# Results for crystals of two elements: minimum direct gap, mean nearest-neighbour distance and density

Below are 10 crystals of two elements. Their minimum direct gap, mean nearest-neighbour distance and density come from PBE+D2 calculations run in Quantum ESPRESSO. The mean atomic mass needs no calculation of the crystal. It is fixed by the chemical formula.

| crystal | structure | minimum direct gap (eV) | mean atomic mass (u) | mean nearest-neighbour distance (Å) | density (g/cm³) |
|---|---|---|---|---|---|
| BN | zinc blende | 8.84 | 12.4 | 1.5639 | 3.499 |
| SnO2 | Fd-3m | 1.50 | 50.2 | 1.9242 | 2.852 |
| BP | zinc blende | 3.43 | 20.9 | 1.9552 | 3.014 |
| BAs | zinc blende | 3.30 | 42.9 | 2.0674 | 5.232 |
| AlAs | wurtzite | 1.80 | 51.0 | 2.4429 | 3.759 |
| MoSe2 | P6_3/mmc | 1.38 | 84.6 | 2.5367 | 6.812 |
| CuI | wurtzite | 1.32 | 95.2 | 2.5713 | 6.021 |
| CuI | P-3m1 | 1.58 | 95.2 | 2.6097 | 6.179 |
| Mg3Sb2 | P-3m1 | 1.11 | 63.3 | 2.8826 | 4.065 |
| SrCl2 | fluorite | 5.52 | 52.8 | 3.0516 | 3.008 |

The largest mean nearest-neighbour distance in the set belongs to SrCl2 at 3.0516 Å, the smallest to BN at 1.5639 Å. On the whole, the mean atomic mass rises with the mean nearest-neighbour distance: where the mean nearest-neighbour distance is larger, the mean atomic mass tends to be higher too. Compare SrCl2 and CuI (wurtzite): the mean nearest-neighbour distance is 3.0516 Å for SrCl2 and 2.5713 Å for CuI (wurtzite), while the mean atomic mass is 52.8 u and 95.2 u. So here the larger mean nearest-neighbour distance goes with the lower mean atomic mass. The series BN 1.5639 Å, BP 1.9552 Å, BAs 2.0674 Å differs in one element only, taken from successive rows of one group. The mean nearest-neighbour distance rises throughout.